Let's look at 13 crystals that contain manganese. We use SIESTA with LDA to calculate their maximum atomic spin moment, volume per atom and density of states near the Fermi level, and the table sums them up. One column is not a calculated result: the mean atomic mass, which we read off the formula.

```
crystal,structure,max. spin moment of an atom (μB),volume per atom (Å³),DOS within 0.2 eV of the Fermi level (states/eV per atom),mean atomic mass (u)
MnSi,NiAs type,0.000,10.997,0.914,42
MnSi,zinc blende,2.218,17.924,0.726,42
MnZn3Be3Co,P-4m2,1.681,10.127,0.504,42
Mn6SiSnC2,P4/mmm,0.914,10.576,0.725,50
MnCu2SnS4,I-42m,3.724,19.033,0.294,54
MnFe2Co,P4/mmm,0.000,9.711,1.500,56
MnNi3,P-6m2,0.381,9.996,1.656,58
VMnZn6,P4/mmm,2.056,12.522,0.414,62
ScZrMnCo,P4mm,0.780,14.739,0.869,63
Mn2FeSb,F-43m,2.613,12.524,0.890,72
MnGaSe2Br,P2/m,4.199,22.527,0.311,73
MnSn2,P4/mmm,2.800,20.915,0.811,97
RbMnTe2,I-4m2,3.927,31.383,0.430,99
```

When the density of states near the Fermi level goes up, the maximum atomic spin moment mostly goes down. Not every pair follows it. Mn2FeSb has a density of states near the Fermi level of 0.890 states/eV per atom and Mn6SiSnC2 one of 0.725 states/eV per atom, but the maximum atomic spin moment of Mn2FeSb is 2.613 μB, which is larger than the 0.914 μB of Mn6SiSnC2. We also see it for MnSn2 compared with MnZn3Be3Co: MnSn2 has the higher density of states near the Fermi level, 0.811 states/eV per atom to 0.504 states/eV per atom, while its maximum atomic spin moment of 2.800 μB is larger than the 1.681 μB we get for MnZn3Be3Co. If we scan the density of states near the Fermi level column, MnNi3 comes out on top and MnCu2SnS4 ends up at the bottom.